## Shear modulus, transverse speed of sound and longitudinal speed of sound of crystals that contain zirconium: calculated values

The table lists the shear modulus, transverse speed of sound and longitudinal speed of sound of 9 crystals that contain zirconium, calculated with PBEsol in GPAW. The mean atomic mass is not a calculated result. It follows from the chemical formula.

```
crystal             shear modulus (GPa)  mean atomic mass (u)  transverse speed of sound (km/s)  longitudinal speed of sound (km/s)
Zr3VC4 (Cmmm)                    177.70                 46.58                             5.183                               8.568
Zr2HfN3 (P-3m1)                  167.02                 67.16                             4.175                               7.216
ZrGeO4 (Cmmm)                    109.63                 37.98                             4.395                               8.064
Sr2ZrTiO6 (P4/m)                 102.35                 41.03                             4.391                               7.534
ZrHfTiSiO8 (Imm2)                101.73                 39.47                             4.102                               7.721
ScZrNi4Si4 (Cmmm)                 78.05                 48.33                             3.624                               6.822
ZrGe2SnO8 (C222)                  58.89                 40.27                             3.291                               6.830
ZrV (CsCl type)                   29.66                 71.08                             2.113                               4.660
ZrIn3 (Cu3Au type)                21.74                108.92                             1.620                               3.662
```

As a rule, the longitudinal speed of sound is higher for the crystals whose transverse speed of sound is higher. Zr2HfN3 departs from the tendency relative to ZrHfTiSiO8: a higher transverse speed of sound (4.175 km/s against 4.102 km/s) with a lower longitudinal speed of sound (7.216 km/s against 7.721 km/s). Of all entries, Zr3VC4 has the highest longitudinal speed of sound (8.568 km/s). The lowest belongs to ZrIn3 (3.662 km/s).